**Crystals that contain silver: elastic constant C11 and density**

These are calculated values, not measured ones: elastic constant C11 and density for 8 crystals that contain silver, computed with PET-OMat-S using UPET.

<table>
<tr><th>crystal</th><th>structure</th><th>C11 (GPa)</th><th>density (g/cm³)</th></tr>
<tr><td>Mn2NiAgSb2</td><td>R3m</td><td>116.2</td><td>7.28</td></tr>
<tr><td>MgAg2</td><td>cubic Laves</td><td>78.0</td><td>6.68</td></tr>
<tr><td>Cu2AgGe</td><td>Heusler</td><td>104.1</td><td>8.73</td></tr>
<tr><td>Li3Ag</td><td>Fm-3m</td><td>26.9</td><td>3.18</td></tr>
<tr><td>Ag2PtIr</td><td>P4/mmm</td><td>274.0</td><td>15.37</td></tr>
<tr><td>MgAg</td><td>CsCl type</td><td>79.4</td><td>5.92</td></tr>
<tr><td>MgTiTlAg</td><td>F-43m</td><td>83.9</td><td>8.12</td></tr>
<tr><td>InNiCuAg</td><td>F-43m</td><td>106.4</td><td>9.33</td></tr>
</table>

There is a tendency for the elastic constant C11 to be higher where the density is higher. The trend breaks for Cu2AgGe and Mn2NiAgSb2. Although Cu2AgGe has the higher density of the two (8.73 g/cm³ and 7.28 g/cm³), its elastic constant C11 is lower, at 104.1 GPa against 116.2 GPa. Of all entries, Ag2PtIr has the highest elastic constant C11 (274.0 GPa), while the elastic constant C11 of Li3Ag is lowest (26.9 GPa).